Computed effective electron mass and minimum direct gap across crystals of three elements

For 9 crystals of three elements we calculated the effective electron mass and minimum direct gap with rev-vdW-DF2 in CP2K, and the results are in the table below. These calculations start from structures that had already been relaxed with PBE.

```
crystal          electron mass (mₑ)  minimum direct gap (eV)
Ga3As2P (Cm)                   0.03                      0.4
Ga5InN6 (R3)                   0.11                      1.1
YGa5N6 (C2/m)                  0.12                      1.1
HfGe3O8 (C2/m)                 0.27                      1.6
Sc3InN4 (P-43m)                0.32                      2.1
KSbSe2 (P2/c)                  0.38                      1.2
YAl5N6 (C2/m)                  0.38                      1.9
Lu2Si2O7 (C2/m)                0.47                      4.6
ScInN2 (Pna2_1)                0.50                      2.1
```

On the whole, the minimum direct gap and the effective electron mass go up together: a larger minimum direct gap tends to come with a larger effective electron mass. Sc3InN4 and KSbSe2 do not follow this. The minimum direct gap of Sc3InN4 is larger (2.1 eV versus 1.2 eV), but its effective electron mass of 0.32 mₑ is smaller than the 0.38 mₑ of KSbSe2. The largest effective electron mass in the table belongs to ScInN2 (0.50 mₑ), the smallest effective electron mass to Ga3As2P (0.03 mₑ). Crystals that contain gallium (3 of them) have a mean effective electron mass of 0.09 mₑ, compared with 0.39 mₑ for the others.